**Calculated band gap and effective electron mass for crystals of three elements**

What follows is a table of band gap and effective electron mass for 13 crystals of three elements, computed with TPSS in Quantum ESPRESSO. Before these calculations, the structures were relaxed with r2SCAN, which is a different method from the one used for the values here. Unlike the other columns, the mean atomic mass is simply worked out from the formula and is not a computed result.

| crystal | band gap (eV) | electron mass (mₑ) | mean atomic mass (u) |
|---|---|---|---|
| NaAgF2 (P3m1) | 0.8 | 0.64 | 42.21 |
| ScAlO3 (cubic perovskite) | 1.7 | 0.60 | 23.99 |
| CsK5S6 (Amm2) | 1.8 | 0.53 | 43.40 |
| Cs5KS6 (Amm2) | 1.9 | 0.60 | 74.67 |
| CsCuCl2 (Cmcm) | 2.2 | 0.36 | 66.84 |
| Cs2TiCl6 (Fm-3m) | 2.5 | 3.09 | 58.49 |
| ZrTi3O8 (P-4m2) | 2.6 | 0.87 | 30.23 |
| Rb2AgI3 (P-3m1) | 2.7 | 0.34 | 109.92 |
| NaCaBr3 (cubic perovskite) | 3.5 | 0.44 | 60.56 |
| Ca4IBr7 (Cm) | 4.3 | 0.75 | 70.55 |
| Cs3MgBr5 (I4/mcm) | 4.3 | 0.36 | 91.39 |
| Sr4IBr7 (Cm) | 4.4 | 0.35 | 86.39 |
| CsCaBr3 (cubic perovskite) | 4.8 | 0.34 | 82.54 |

On the whole, the mean atomic mass goes down as the effective electron mass goes up: where the effective electron mass is larger, the mean atomic mass is mostly lower. Compare Cs2TiCl6 with ScAlO3: the effective electron mass is 3.09 mₑ for Cs2TiCl6 and 0.60 mₑ for ScAlO3, so Cs2TiCl6 has the larger effective electron mass. Even so, its mean atomic mass of 58.49 u is higher than the 23.99 u of ScAlO3. Another pair that does not fit is Ca4IBr7 and CsK5S6. Although Ca4IBr7 has the larger effective electron mass, at 0.75 mₑ versus 0.53 mₑ, its mean atomic mass is higher: 70.55 u against 43.40 u for CsK5S6.